## Calculated density, minimum direct gap and formation energy of crystals that contain phosphorus

Table 1 lists the density, minimum direct gap and formation energy of 13 crystals that contain phosphorus, calculated at the PBE level with CP2K.

| crystal | density (g/cm³) | minimum direct gap (eV) | formation energy (eV/atom) |
|---|---|---|---|
| AlGa2P3 (P3m1) | 3.426 | 1.7 | -0.53 |
| RuP4 (P2_1/c) | 4.783 | 0.8 | -0.46 |
| NaPSeS (R3m) | 3.350 | 1.2 | -0.38 |
| GaPb3PO7 (P6_3mc) | 6.750 | 2.5 | -1.55 |
| Al2InP3 (Imm2) | 3.207 | 1.7 | -0.52 |
| Al2Ga2AsP3 (R3m) | 3.468 | 1.3 | -0.52 |
| Al3In4As4P3 (R3m) | 4.298 | 0.3 | -0.37 |
| B7As2P3N2 (Imm2) | 3.879 | 0.3 | -0.11 |
| Al4SbAs2P (I-42m) | 3.492 | 1.2 | -0.45 |
| Al4As3P (Amm2) | 3.288 | 1.6 | -0.54 |
| Al3Ga4P7 (R3m) | 3.265 | 1.7 | -0.54 |
| Al4SbAsP2 (Pmm2) | 3.215 | 0.8 | -0.46 |
| SnPO3 (P2_1/c) | 3.116 | 3.9 | -1.67 |

- A higher formation energy mostly goes together with a smaller minimum direct gap.
- One departure from this trend involves NaPSeS and RuP4: although the formation energy of NaPSeS is higher (-0.38 eV/atom versus -0.46 eV/atom), its minimum direct gap, 1.2 eV, is larger than that of RuP4, 0.8 eV.
- Of the crystals in the table, 6 contain arsenic. Their mean formation energy is -0.41 eV/atom, whereas that of the others is -0.81 eV/atom.